Minimum direct gaps for a set of crystals of space group Pmm2

In this exercise we work with 7 crystals of space group Pmm2, whose minimum direct gaps were computed at the PBE0@PBE level in GPAW. All geometries come from an earlier relaxation with r2SCAN+rVV10. The mean atomic mass is not a calculated result: it follows directly from the formula.

```
crystal    mean atomic mass (u)  minimum direct gap (eV)
TaPb2BiO6                  90.0                      3.2
NbPb2BiO6                  81.2                      3.2
TaSn2BiO6                  72.3                      3.3
LaNbPb2O6                  74.2                      3.8
Ca2TaBiO6                  56.6                      3.9
Ba2TaBiO6                  76.1                      4.1
GaBN2                      27.1                      4.4
```

If only the 3 crystals that contain lead are taken, the mean minimum direct gap is 3.4 eV. Without them it is 3.9 eV. Minimum direct gap and mean atomic mass tend to move in opposite directions here, a larger minimum direct gap mostly coming with a lower mean atomic mass. Ba2TaBiO6 runs against this trend. Its minimum direct gap is larger than that of TaSn2BiO6 (4.1 eV against 3.3 eV), yet its mean atomic mass is higher (76.1 u against 72.3 u).